Crystals of space group Fm-3m and their calculated density of states near the Fermi level, formation energy, maximum atomic spin moment and degree of spin polarisation near the Fermi level

Calculations with PBE in VASP yielded the density of states near the Fermi level, formation energy, maximum atomic spin moment and degree of spin polarisation near the Fermi level of 9 crystals of space group Fm-3m, which are listed below.

| crystal | DOS within 0.2 eV of the Fermi level (states/eV per atom) | formation energy (eV/atom) | max. spin moment of an atom (μB) | degree of spin polarisation (%) |
|---|---|---|---|---|
| Y2AlFeO6 | 0.398 | −2.67 | 0.873 | 100 |
| FeCu2H6 | 0.496 | 0.33 | 1.109 | 66 |
| HfRuPb2O6 | 0.292 | −1.78 | 1.392 | 94 |
| AlFe6BiN2 | 0.725 | 0.02 | 1.976 | 53 |
| K2InCoF6 | 0.881 | −2.26 | 2.308 | 93 |
| Fe3Sn | 0.896 | 0.08 | 2.598 | 45 |
| TaFePb2Se6 | 0.718 | −0.18 | 3.129 | 32 |
| Sc6Cr2CN | 1.132 | −0.32 | 3.666 | 15 |
| La2VMnO6 | 0.870 | −2.69 | 3.739 | 76 |

For most of the crystals, a higher density of states near the Fermi level goes together with a larger maximum atomic spin moment. Not all crystals follow this pattern. The density of states near the Fermi level is higher for K2InCoF6 (0.881 states/eV per atom) than for TaFePb2Se6 (0.718 states/eV per atom), whereas the maximum atomic spin moment of K2InCoF6 (2.308 μB) is smaller than that of TaFePb2Se6 (3.129 μB). A similar density of states near the Fermi level does not imply a similar maximum atomic spin moment, as AlFe6BiN2 (0.725 states/eV per atom, 1.976 μB) and TaFePb2Se6 (0.718 states/eV per atom, 3.129 μB) show.